The table lists the surface energy and mean nearest-neighbour distance of 10 films that contain sulfur, which we calculate with PET-MAD-S 1.6 in UPET 0.3.1.

| crystal | crystal structure | film | surface energy (J/m²) | mean nearest-neighbour distance (Å) |
|---|---|---|---|---|
| Hg2SeS(110) | Pmc2_1 | 11.0 Å | 0.2 | 2.529 |
| Cd5Te2Se2S(11-20) | R3m | 4.5 Å | 0.3 | 2.600 |
| CdHgS2(11-20) | R3m | 4.1 Å | 0.3 | 2.458 |
| SnSeS(110) | Imma | 13.3 Å | 0.4 | 2.582 |
| MgCd2S3(100) | Pmn2_1 | 8.2 Å | 0.5 | 2.438 |
| SiS2(110) | I-42d | 13.6 Å | 0.7 | 2.097 |
| BaS(110) | rock salt | 6.8 Å | 0.8 | 3.139 |
| CsRbPt3S4(110) | Fmm2 | 11.0 Å | 0.8 | 2.552 |
| Zr2S(11-20) | CdI2 type | 3.5 Å | 1.7 | 2.561 |
| Nb2CS(11-20) | P6_3/mmc | 8.2 Å | 2.1 | 2.243 |

Nb2CS(11-20) has the highest surface energy in the table (2.1 J/m²), and Hg2SeS(110) has the lowest surface energy (0.2 J/m²). Across the table, the surface energy does not follow the mean nearest-neighbour distance in any clear way.